# Calculated volume per atom and density of crystals that contain magnesium

We calculated the volume per atom and density of 7 crystals that contain magnesium. The method was PET-OMat-S. The calculations ran in UPET. The mean atomic mass is not a result of the calculations. It follows from the formula.

```
crystal              mean atomic mass (u)  volume per atom (Å³)  density (g/cm³)
MgBC (P-6m2)                           16                   8.8             2.96
Mg3Pd3As4 (P-43m)                      69                  21.5             5.34
MgNb3 (Pm-3n)                          76                  18.7             6.73
MgSiSbAs (P-4)                         62                  27.2             3.80
Mg2C (antifluorite)                    20                  13.6             2.47
Mg2ZnCdS4 (P3m1)                       44                  23.1             3.18
MgPb5Te3Se3 (P3m1)                    140                  40.3             5.78
```

The volume per atom and the mean atomic mass tend to rise together. There may be exceptions. Compare MgSiSbAs with MgNb3. MgSiSbAs has a volume per atom of 27.2 Å³, MgNb3 one of 18.7 Å³. Still, MgSiSbAs has a lower mean atomic mass, with 62 u against 76 u. MgPb5Te3Se3 has the largest volume per atom, with 40.3 Å³. MgBC has the smallest, with 8.8 Å³.